# Computed Debye temperature and elastic constant C44 for a set of crystals of space group R3m

This table collects the calculated Debye temperature and elastic constant C44 of 12 crystals of space group R3m. MACE serves for all calculations, which use MACE-MPA-0.

<table>
<tr><th>crystal</th><th>elastic Debye temperature (K)</th><th>C44 (GPa)</th></tr>
<tr><td>AgInTe2</td><td>116.24</td><td>5</td></tr>
<tr><td>Mg6CdTe5Se2</td><td>195.93</td><td>11</td></tr>
<tr><td>Cd2TeS</td><td>173.88</td><td>12</td></tr>
<tr><td>ZnCuTeS</td><td>199.52</td><td>14</td></tr>
<tr><td>Ga2In5Sb7</td><td>192.01</td><td>16</td></tr>
<tr><td>MgZnS2</td><td>340.74</td><td>19</td></tr>
<tr><td>Ge9Pb</td><td>261.76</td><td>26</td></tr>
<tr><td>TiSbO3</td><td>358.18</td><td>29</td></tr>
<tr><td>Mg2Zn2CdO5</td><td>397.43</td><td>30</td></tr>
<tr><td>GeS</td><td>267.13</td><td>31</td></tr>
<tr><td>Al2CuAg</td><td>300.73</td><td>33</td></tr>
<tr><td>Si6GeSnC6</td><td>637.90</td><td>69</td></tr>
</table>

The Debye temperature ranges from 116.24 K for AgInTe2 to 637.90 K for Si6GeSnC6. The Debye temperature and the elastic constant C44 follow a common trend: where the Debye temperature is higher, the elastic constant C44 is usually higher too. The trend does not hold for MgZnS2 and GeS. Although the Debye temperature of MgZnS2 is higher (340.74 K against 267.13 K), its elastic constant C44 is lower (19 GPa against 31 GPa).